The table gives effective electron mass and density for 11 crystals of space group P6_3mc, calculated with r2SCAN+rVV10 in VASP 6.6.1.

| crystal | electron mass (mₑ) | density (g/cm³) |
|---|---|---|
| SrSnO3 | 0.36 | 5.28 |
| HfSiC2 | 0.53 | 7.35 |
| TaGaC2 | 0.41 | 8.59 |
| TaBiC2 | 0.52 | 8.95 |
| TaBC2 | 0.12 | 8.47 |
| ZrSiC2 | 0.49 | 4.49 |
| MoTeSe | 0.55 | 7.27 |
| WSeS | 0.51 | 8.43 |
| NbGaC2 | 0.32 | 5.77 |
| ZrS2 | 0.71 | 3.72 |
| PtS2 | 0.32 | 7.42 |

TaBiC2 has the highest density in the table, at 8.95 g/cm³, and ZrS2 the lowest, at 3.72 g/cm³. In this set, the density does not follow the effective electron mass in any clear way. Mean density: 8.67 g/cm³ for the 3 crystals that contain tantalum, 6.22 g/cm³ for the rest.